For 10 crystals that contain chlorine, the minimum direct gaps were computed at the LDA level in GPAW and are listed here. Structure relaxation had been done in advance, with r2SCAN+D3(BJ). The mean atomic mass in the table was taken from the formula, not calculated.

| crystal | minimum direct gap (eV) | mean atomic mass (u) |
|---|---|---|
| TaI2Cl2 (Immm) | 1.0 | 101.1 |
| AgBiSCl2 (Cmcm) | 0.9 | 84.0 |
| BeCl2 (CdI2 type) | 6.5 | 26.6 |
| BeCl2 (fluorite) | 2.4 | 26.6 |
| Se3Cl2 (P2_1/c) | 1.5 | 61.6 |
| MgCl2 (Pmma) | 4.0 | 31.7 |
| YCl3 (C2/m) | 4.3 | 48.8 |
| Te3Cl2 (P2_1/c) | 1.3 | 90.7 |
| AlClO (Pmmn) | 5.9 | 26.1 |
| K2CdCl2F2 (P4/mmm) | 3.8 | 42.8 |

The mean atomic mass and the minimum direct gap mostly moved in opposite directions: where the mean atomic mass was higher, the minimum direct gap was usually smaller. Comparing YCl3 with BeCl2 (fluorite) gave an exception. YCl3 had a higher mean atomic mass, 48.8 u against 26.6 u, and still a minimum direct gap that was larger, 4.3 eV against 2.4 eV. Although their mean atomic masses were close, 26.6 u for BeCl2 (fluorite) and 26.1 u for AlClO, the minimum direct gap differed clearly: 2.4 eV against 5.9 eV. Of the crystals in the table, BeCl2 (CdI2 type) had the largest minimum direct gap (6.5 eV) and AgBiSCl2 the smallest minimum direct gap (0.9 eV).